Crystals that contain carbon: mean nearest-neighbour distance and formation energy

For 13 crystals that contain carbon, the mean nearest-neighbour distance and formation energy were calculated with PBEsol, using VASP, and are given in the following table.

\begin{tabular}{lrrr}
\hline
crystal & structure & mean nearest-neighbour distance (Å) & formation energy (eV/atom) \\
\hline
SiC & Ama2 & 1.7150 & 0.710 \\
LaScB4C4 & P4/m & 1.7540 & -0.395 \\
VMo3C2 & Pc & 2.0505 & -0.307 \\
CsKPtC2 & P2/c & 2.1359 & -0.030 \\
Ta2CrCN2 & P-6m2 & 2.1421 & -0.697 \\
TiNb2C3 & P-3m1 & 2.1940 & -0.754 \\
TiNb3C4 & Pm-3m & 2.2074 & -0.737 \\
HfTa5C6 & P-3m1 & 2.2269 & -0.746 \\
Hf3VC2N2 & P3m1 & 2.2327 & -0.785 \\
Si12Ge3C & Pm & 2.2439 & 0.113 \\
Nb4AlC3 & P6\_3/mmc & 2.2672 & -0.658 \\
Hf3Ti3Al2C4 & P-3m1 & 2.2861 & -0.821 \\
Zr2Hf2AsC3 & R-3m & 2.3372 & -0.997 \\
\hline
\end{tabular}

Crystals with a larger mean nearest-neighbour distance tend to have a lower formation energy. An exception is Si12Ge3C compared with Ta2CrCN2. Although Si12Ge3C has the larger mean nearest-neighbour distance, 2.2439 Å against 2.1421 Å, its formation energy of 0.113 eV/atom is higher than the -0.697 eV/atom of Ta2CrCN2.

Of all crystals listed, Zr2Hf2AsC3 has the largest mean nearest-neighbour distance (2.3372 Å) and SiC the smallest (1.7150 Å). For HfTa5C6 and Si12Ge3C, nearly equal values of mean nearest-neighbour distance (2.2269 Å, 2.2439 Å) are accompanied by clearly different values of formation energy (-0.746 eV/atom, 0.113 eV/atom).